### Minimum direct gap and effective electron mass across crystals that contain selenium

Below are calculated minimum direct gap and effective electron mass for 6 crystals that contain selenium. Method: RPBE, program: SIESTA 5.4.2. Structures: relaxed earlier with PBEsol, then used as they were. No calculation is behind the mean atomic mass. It is read off the formula.

\begin{tabular}{lrrrr}
\hline
crystal & structure & minimum direct gap (eV) & electron mass (mₑ) & mean atomic mass (u) \\
\hline
MgZn3CdSe5 & R3m & 1.395 & 0.13 & 72.77 \\
CdCu2SiSe4 & I-4 & 0.773 & 0.10 & 72.93 \\
MgCd3Se3S & R3m & 1.277 & 0.13 & 78.81 \\
Mg4Cd4Te7Se & P3m1 & 1.512 & 0.13 & 94.94 \\
LiLaW2Se8 & I-4 & 0.451 & 0.82 & 95.44 \\
Zn4Cd4Te7Se & P3m1 & 1.186 & 0.09 & 105.21 \\
\hline
\end{tabular}

Mean atomic mass and effective electron mass don't follow each other in any obvious way here.